Below are PBEsol values of mean nearest-neighbour distance and formation energy for 14 crystals that contain tellurium, obtained with VASP. Whether every one of these crystals can be made is not shown by these calculations. Some exist only on paper.

| crystal | mean nearest-neighbour distance (Å) | formation energy (eV/atom) |
|---|---|---|
| B2TeC (I-42d) | 1.8427 | 0.441 |
| Cu3TeSe (Pm) | 2.4942 | −0.066 |
| Zn2TeSe (P2) | 2.5210 | −0.378 |
| Zn3BeTe4 (P3m1) | 2.5540 | −0.360 |
| Zn2Hg6Te6SeS (R3m) | 2.5949 | −0.208 |
| Zn5CdTe6 (Cm) | 2.6391 | −0.384 |
| Al2GaInTe2Se2 (C2) | 2.6502 | −0.319 |
| MgZnAl4Te8 (F-43m) | 2.7243 | −0.427 |
| TiSnTe (P3m1) | 2.7545 | −0.337 |
| Ti5Te4 (I4/m) | 2.7667 | −0.749 |
| In6Te (R-3m) | 2.7813 | 0.105 |
| V2Ge2Te5 (P-3m1) | 2.7905 | −0.095 |
| Ge2SnTe3 (I4/mmm) | 2.9427 | −0.134 |
| Cd2Pb2Te3Se (Pmmm) | 3.0244 | −0.325 |

Formation energy and mean nearest-neighbour distance show no clear relation in this table. The mean nearest-neighbour distance ranges from 1.8427 Å for B2TeC to 3.0244 Å for Cd2Pb2Te3Se.